**Crystals of space group P3m1 that contain nitrogen: density and elastic constant C11**

Below are 17 crystals of space group P3m1 that contain nitrogen. The density and elastic constant C11 shown for them are MACE-MPA-0 results from MACE 0.3.16.

| crystal | density (g/cm³) | C11 (GPa) |
|---|---|---|
| CrMoN2 | 7.880 | 564.8 |
| TiTa4NbC2N4 | 11.979 | 547.1 |
| TiNb4CN4 | 7.452 | 544.9 |
| Hf2TiC2N | 10.586 | 525.7 |
| Ti4WMo3C4N4 | 7.840 | 487.5 |
| Zr2NbAl3N6 | 5.933 | 349.5 |
| YScGaN3 | 5.715 | 306.9 |
| ScAl2GaN4 | 3.952 | 296.9 |
| NbRuN2 | 7.435 | 248.5 |
| Al3PN2 | 2.859 | 218.5 |
| YAl2InN4 | 4.715 | 212.7 |
| CdGeN2 | 6.317 | 148.7 |
| Ga2InAsN2 | 5.922 | 139.9 |
| In2PN | 5.533 | 126.9 |
| AlSbAsN | 4.848 | 115.9 |
| Ga2AsN | 5.476 | 114.6 |
| Ga6Sb2P3N | 4.861 | 79.3 |

Now compare the elastic constant C11 with the density. Crystals whose elastic constant C11 is higher mostly have a higher density too. This is a tendency, not a strict rule. ScAl2GaN4 and Ga2InAsN2 break the pattern. The elastic constant C11 of ScAl2GaN4 is higher: 296.9 GPa against 139.9 GPa. But its density is lower: 3.952 g/cm³ against 5.922 g/cm³.

The same thing happens with Al3PN2 and Ga2AsN. Al3PN2 has an elastic constant C11 of 218.5 GPa, and Ga2AsN has 114.6 GPa. That gives Al3PN2 the higher elastic constant C11. But in density it is 2.859 g/cm³ against 5.476 g/cm³, so Al3PN2's density is lower. In the table, TiTa4NbC2N4 has the highest density. That value is 11.979 g/cm³. At the other end sits Al3PN2, with 2.859 g/cm³.

A word of caution. Some of these crystals exist only on paper. Calculations of this kind cannot tell whether they can be made.